Crystals of four elements: calculated Young's modulus, transverse speed of sound and volume per atom

The following values of Young's modulus, transverse speed of sound and volume per atom for 14 crystals of four elements are calculated, not measured. The calculations used PET-OMat-S as implemented in UPET 0.3.1.

| crystal | structure | Young's modulus (GPa) | transverse speed of sound (km/s) | volume per atom (Å³) |
|---|---|---|---|---|
| Al2Ga2Sb3P | Cmm2 | 77.55 | 2.64 | 27.608 |
| Ta2W2Si7Ge | Imm2 | 339.19 | 3.84 | 14.413 |
| CsRbLa2Si8 | C2 | 59.28 | 2.35 | 24.314 |
| Ba2Mg3Zr2Co2 | P2/m | 50.75 | 2.06 | 25.454 |
| Mn2Ni4PdPt | Pmm2 | 207.78 | 2.76 | 12.586 |
| ZrTiTa2Si4 | Pmmm | 132.26 | 2.49 | 16.155 |
| CdSnPbS3 | P3m1 | 54.53 | 1.82 | 24.228 |
| MnCoNi5Pt | Immm | 227.68 | 2.88 | 11.766 |
| Zn3TeSeS | Imm2 | 67.55 | 2.30 | 24.311 |
| Rb2Ge2I3Cl3 | Pmmm | 27.12 | 1.69 | 36.319 |
| HfTaCo4Si4 | Cmmm | 242.73 | 3.23 | 13.056 |
| MgZnCd2Se4 | Pm | 46.24 | 1.91 | 27.531 |
| Th3Co3Sn2Pb | Amm2 | 118.87 | 2.01 | 21.620 |
| Sr2GaBiO6 | Fm-3m | 176.41 | 3.24 | 13.739 |

In terms of volume per atom, Rb2Ge2I3Cl3 comes top with 36.319 Å³ and MnCoNi5Pt bottom with 11.766 Å³. The volume per atom and the Young's modulus tend to move in opposite directions across the table. Al2Ga2Sb3P and CdSnPbS3 run against this trend. The Young's modulus of Al2Ga2Sb3P is higher (77.55 GPa versus 54.53 GPa), while its volume per atom is larger (27.608 Å³ versus 24.228 Å³). The same departure is seen for Ta2W2Si7Ge relative to Mn2Ni4PdPt, where Ta2W2Si7Ge has the higher Young's modulus (339.19 GPa against 207.78 GPa) and yet a volume per atom that is larger (14.413 Å³ versus 12.586 Å³). Whether each of these crystals can actually be made is not settled by such calculations. Some are known only on paper.